Listed below are 6 films with (110) faces with their minimum direct gap and electron affinity, as obtained from RPBE calculations in Quantum ESPRESSO 7.5. Structures: relaxed with PBEsol prior to the calculations reported here.

```
crystal    crystal structure             film  minimum direct gap (eV)  electron affinity (eV)
YVO4(110)           I4_1/amd            7.5 Å                     2.78                   4.572
CdTe(110)        zinc blende           20.6 Å                     1.21                   3.920
TiO2(110)           I4_1/amd            9.3 Å                     2.34                   4.245
CsF(110)           rock salt            8.5 Å                     4.15                   0.875
CdSe(110)        zinc blende            4.3 Å                     1.95                   3.614
C(110)               diamond  6.3 Å, H-capped                     2.15                   1.105
```

Across the table, the minimum direct gap ranges from 1.21 eV for CdTe(110) to 4.15 eV for CsF(110). Sorting the entries by minimum direct gap does not bring the electron affinity into any clear order.